For 13 crystals of space group R3m, elastic constant C12, Poisson's ratio and elastic constant C13 were calculated with SevenNet-l3i5, using SevenNet.

| crystal | C12 (GPa) | Poisson's ratio | C13 (GPa) |
|---|---|---|---|
| Ga5BiSb4 | 13 | 0.23 | 11.43 |
| Sn4TeS7 | 19 | 0.29 | 20.44 |
| Zn5Te4S | 36 | 0.32 | 28.25 |
| MgPbTeSe | 32 | 0.30 | 30.10 |
| GaInP2 | 33 | 0.25 | 31.83 |
| AlGa2In2As5 | 36 | 0.29 | 34.18 |
| Zn3CdSe3S | 43 | 0.35 | 38.76 |
| ScAl2Ga2N5 | 118 | 0.33 | 86.93 |
| Ti3NbCo8 | 139 | 0.35 | 134.00 |
| Zr2Hf3C4N | 134 | 0.24 | 138.55 |
| Co2NiMoSi8 | 154 | 0.41 | 140.18 |
| CoNiRu2Si8 | 138 | 0.43 | 154.51 |
| ZrNb2Co7Mo3 | 176 | 0.37 | 176.32 |

Where the Poisson's ratio is higher, the elastic constant C12 is usually higher too. MgPbTeSe does not fit this trend. Its Poisson's ratio is higher than that of Zr2Hf3C4N (0.30 against 0.24), yet its elastic constant C12 is lower (32 GPa against 134 GPa). The Poisson's ratio is highest for CoNiRu2Si8, at 0.43, and lowest for Ga5BiSb4, at 0.23. Split by whether they contain cobalt, the crystals give mean Poisson's ratio values of 0.39 (4 crystals) and 0.29 (the rest).